Calculations with PW91, run in SIESTA, provide the formation energy and density of states near the Fermi level of the 13 crystals that contain titanium below. The formula of each crystal fixes its mean atomic mass, so this column is not a calculated result.

```json
[
  {"crystal": "TiAl2Rh", "structure": "P4/mmm", "mean atomic mass (u)": 51.2, "formation energy (eV/atom)": -0.6491, "DOS within 0.2 eV of the Fermi level (states/eV per atom)": 0.75},
  {"crystal": "TiNbAl4", "structure": "Amm2", "mean atomic mass (u)": 41.5, "formation energy (eV/atom)": -0.3406, "DOS within 0.2 eV of the Fermi level (states/eV per atom)": 0.64},
  {"crystal": "Ti2P4Se", "structure": "P-6m2", "mean atomic mass (u)": 42.7, "formation energy (eV/atom)": -0.1219, "DOS within 0.2 eV of the Fermi level (states/eV per atom)": 0.62},
  {"crystal": "KTiO3", "structure": "P4mm", "mean atomic mass (u)": 27.0, "formation energy (eV/atom)": -2.4725, "DOS within 0.2 eV of the Fermi level (states/eV per atom)": 0.53},
  {"crystal": "TiAl2Ag", "structure": "P4/mmm", "mean atomic mass (u)": 52.4, "formation energy (eV/atom)": -0.3077, "DOS within 0.2 eV of the Fermi level (states/eV per atom)": 0.50},
  {"crystal": "TiAl4W", "structure": "Amm2", "mean atomic mass (u)": 56.6, "formation energy (eV/atom)": -0.2361, "DOS within 0.2 eV of the Fermi level (states/eV per atom)": 0.44},
  {"crystal": "TiIrRu2Si4", "structure": "Pm", "mean atomic mass (u)": 69.3, "formation energy (eV/atom)": -0.4840, "DOS within 0.2 eV of the Fermi level (states/eV per atom)": 0.44},
  {"crystal": "Ti4CN3", "structure": "P4/mmm", "mean atomic mass (u)": 30.7, "formation energy (eV/atom)": -1.7995, "DOS within 0.2 eV of the Fermi level (states/eV per atom)": 0.40},
  {"crystal": "TiWCN", "structure": "R3m", "mean atomic mass (u)": 64.4, "formation energy (eV/atom)": -0.8420, "DOS within 0.2 eV of the Fermi level (states/eV per atom)": 0.35},
  {"crystal": "TiVSi4", "structure": "F222", "mean atomic mass (u)": 35.2, "formation energy (eV/atom)": -0.4823, "DOS within 0.2 eV of the Fermi level (states/eV per atom)": 0.34},
  {"crystal": "TiWSi4", "structure": "F222", "mean atomic mass (u)": 57.3, "formation energy (eV/atom)": -0.4041, "DOS within 0.2 eV of the Fermi level (states/eV per atom)": 0.33},
  {"crystal": "TiNi2IrSi4", "structure": "Pm", "mean atomic mass (u)": 58.7, "formation energy (eV/atom)": -0.4366, "DOS within 0.2 eV of the Fermi level (states/eV per atom)": 0.32},
  {"crystal": "TiPd2IrSi4", "structure": "Pm", "mean atomic mass (u)": 70.7, "formation energy (eV/atom)": -0.4599, "DOS within 0.2 eV of the Fermi level (states/eV per atom)": 0.30}
]
```

Knowing the mean atomic mass of a crystal here says little about its formation energy.